### Effective electron masses in crystals of three elements

Calculations with PBE in FLEUR gave the effective electron masses of 11 crystals of three elements. The table shows the results. All structures were first relaxed with PBEsol. The calculations here used those structures. The mean atomic mass is set by the formula of each crystal. The calculations do not affect it.

```json
[
  {"crystal": "MgZnO2", "structure": "P4/mmm", "mean atomic mass (u)": 30.4, "electron mass (mₑ)": 0.24},
  {"crystal": "MgCd2Te3", "structure": "P3m1", "mean atomic mass (u)": 105.3, "electron mass (mₑ)": 0.10},
  {"crystal": "Mg3PCl3", "structure": "Pm-3m", "mean atomic mass (u)": 30.0, "electron mass (mₑ)": 0.35},
  {"crystal": "ZrGeO4", "structure": "Cmmm", "mean atomic mass (u)": 38.0, "electron mass (mₑ)": 0.37},
  {"crystal": "YAlN2", "structure": "R-3m", "mean atomic mass (u)": 36.0, "electron mass (mₑ)": 0.32},
  {"crystal": "Ag6ICl5", "structure": "Cmmm", "mean atomic mass (u)": 79.3, "electron mass (mₑ)": 0.24},
  {"crystal": "AlAg2F5", "structure": "P4/mmm", "mean atomic mass (u)": 42.2, "electron mass (mₑ)": 0.49},
  {"crystal": "LuScO3", "structure": "I4/mcm", "mean atomic mass (u)": 53.6, "electron mass (mₑ)": 1.56},
  {"crystal": "Na3LiO2", "structure": "Pn-3m", "mean atomic mass (u)": 18.0, "electron mass (mₑ)": 0.38},
  {"crystal": "Li4I3Cl", "structure": "Pm-3m", "mean atomic mass (u)": 55.5, "electron mass (mₑ)": 0.38},
  {"crystal": "ScGaN2", "structure": "P3m1", "mean atomic mass (u)": 35.7, "electron mass (mₑ)": 0.22}
]
```

The smallest effective electron mass belongs to MgCd2Te3 (0.10 mₑ). The largest belongs to LuScO3 (1.56 mₑ). Knowing the mean atomic mass of a crystal here says little about its effective electron mass. The 4 crystals that contain oxygen have a mean effective electron mass of 0.64 mₑ. The others have a mean of 0.30 mₑ.